**Table of mean nearest-neighbour distance and surface energy for films with (10-10) faces**

The table below contains 8 films with (10-10) faces, together with their mean nearest-neighbour distance and surface energy as calculated in MACE with MACE-MPA-0.

| crystal | crystal structure | film | mean nearest-neighbour distance (Å) | surface energy (J/m²) |
|---|---|---|---|---|
| AlAuO2(10-10) | P6_3/mmc | 10.2 Å | 1.962 | 0.822 |
| Pb(10-10) | hcp | 14.9 Å | 3.458 | 0.273 |
| InSb(10-10) | wurtzite | 15.9 Å | 2.838 | 0.369 |
| FePd(10-10) | R-3m | 6.3 Å | 2.547 | 1.583 |
| Pb6Te5Se(10-10) | P-3m1 | 3.9 Å | 2.973 | 0.325 |
| Ru(10-10) | hcp | 14.1 Å | 2.645 | 2.875 |
| InAs(10-10) | wurtzite | 14.9 Å | 2.654 | 0.441 |
| NiS(10-10) | NiAs type | 14.9 Å | 2.353 | 0.535 |

The mean nearest-neighbour distance is largest for Pb(10-10), at 3.458 Å, and smallest for AlAuO2(10-10), at 1.962 Å. On the whole, a higher surface energy goes together with a smaller mean nearest-neighbour distance in this table. An exception is found in Ru(10-10) and AlAuO2(10-10): although the surface energy of Ru(10-10) is higher (2.875 J/m² against 0.822 J/m²), its mean nearest-neighbour distance is larger than that of AlAuO2(10-10) (2.645 Å against 1.962 Å).